For 10 crystals that contain hafnium, the density, formation energy and mean nearest-neighbour distance were calculated with PET-OMat-S in UPET 0.3.1. The values are given below. The mean atomic mass is not a calculated result. It follows from the formula.

| crystal | structure | density (g/cm³) | mean atomic mass (u) | formation energy (eV/atom) | mean nearest-neighbour distance (Å) |
|---|---|---|---|---|---|
| Hf2Ti3Nb3Si8 | Pmm2 | 6.5 | 63 | -0.429 | 2.601 |
| ZrHfTa2Si4 | Pm | 9.4 | 93 | -0.655 | 2.556 |
| Hf2CN | C2/m | 13.1 | 96 | -1.467 | 2.263 |
| HfTa3C4 | C2/m | 13.9 | 96 | -0.760 | 2.245 |
| HfN | WC type | 13.3 | 96 | -1.446 | 2.300 |
| ZrHfSe4 | P4/mmm | 6.8 | 98 | -0.985 | 2.846 |
| HfZn2 | cubic Laves | 10.4 | 103 | -0.225 | 2.747 |
| Hf4CN | Cmmm | 12.9 | 123 | -0.983 | 2.258 |
| HfNb | R-3m | 11.0 | 136 | 0.210 | 3.050 |
| Hf2Ag | I4/mmm | 12.4 | 155 | -0.129 | 3.022 |

The highest formation energy in the table is found for HfNb (0.210 eV/atom), the lowest for Hf2CN (-1.467 eV/atom). As a rule, the mean nearest-neighbour distance rises with the formation energy in this table.

Against the tendency, the mean nearest-neighbour distance of ZrHfTa2Si4 is smaller than that of ZrHfSe4 (2.556 Å against 2.846 Å), although ZrHfTa2Si4 has the higher formation energy (-0.655 eV/atom against -0.985 eV/atom). ZrHfSe4 and Hf4CN have nearly the same formation energy (-0.985 eV/atom and -0.983 eV/atom) but clearly different mean nearest-neighbour distances (2.846 Å and 2.258 Å).